Band gap and effective hole mass of crystals that contain caesium

Below are the band gap and effective hole mass of 7 crystals that contain caesium. All values were calculated with PBEsol, using Quantum ESPRESSO 7.5.

| crystal | band gap (eV) | hole mass (mₑ) |
|---|---|---|
| Cs2LiInCl6 (R-3m) | 3.34 | 1.6 |
| Cs2SeCl6 (Fm-3m) | 2.59 | 2.3 |
| Cs2SnPbI6 (P4/mmm) | 0.58 | 0.1 |
| Cs2PtC2 (P-3m1) | 1.15 | 0.4 |
| CsKCl2 (Cmcm) | 4.57 | 2.2 |
| CsAu (CsCl type) | 0.78 | 0.1 |
| CsGeI3 (R3m) | 0.70 | 0.1 |

The band gap ranges from 0.58 eV for Cs2SnPbI6 to 4.57 eV for CsKCl2. Crystals with a larger effective hole mass mostly have a larger band gap as well. Cs2SeCl6 and Cs2LiInCl6 run against this tendency. Cs2SeCl6 has the larger effective hole mass, 2.3 mₑ against 1.6 mₑ, but its band gap, 2.59 eV, is smaller than the 3.34 eV of Cs2LiInCl6. Averaged over the 3 crystals that contain chlorine, the band gap is 3.50 eV. Averaged over the others, it is 0.80 eV. With PBEsol, calculated band gaps are as a rule smaller than the measured values.